Here are 8 crystals that contain ruthenium with their density of states near the Fermi level and volume per atom, calculated with r2SCAN+SOC using the unnamed code. Unlike the other columns, the mean atomic mass is simply worked out from the formula.

\begin{tabular}{lrrr}
\hline
crystal & DOS within 0.2 eV of the Fermi level (states/eV per atom) & mean atomic mass (u) & volume per atom (Å³) \\
\hline
YRu2P2 (I4/mmm) & 0.344 & 71 & 15.6 \\
Ta2RuCN2 (Pm) & 0.485 & 84 & 11.5 \\
Nb3Ru (Fm-3m) & 0.569 & 95 & 16.6 \\
RuSi (Pnma) & 0.646 & 65 & 13.4 \\
RuWN (P4/nmm) & 0.675 & 100 & 11.5 \\
TaRu (Cmmm) & 0.798 & 141 & 15.7 \\
InRu2W (Heusler) & 1.184 & 125 & 15.5 \\
TaRu (CsCl type) & 1.451 & 141 & 15.7 \\
\hline
\end{tabular}

- Of all the crystals here, TaRu (CsCl type) has the highest density of states near the Fermi level (1.451 states/eV per atom) and YRu2P2 the lowest (0.344 states/eV per atom).
- Where the density of states near the Fermi level is higher, the mean atomic mass tends to be higher too.
- RuSi doesn't follow this. Its density of states near the Fermi level is higher than that of Ta2RuCN2 (0.646 states/eV per atom against 0.485 states/eV per atom), yet its mean atomic mass, 65 u, is lower than the 84 u of Ta2RuCN2.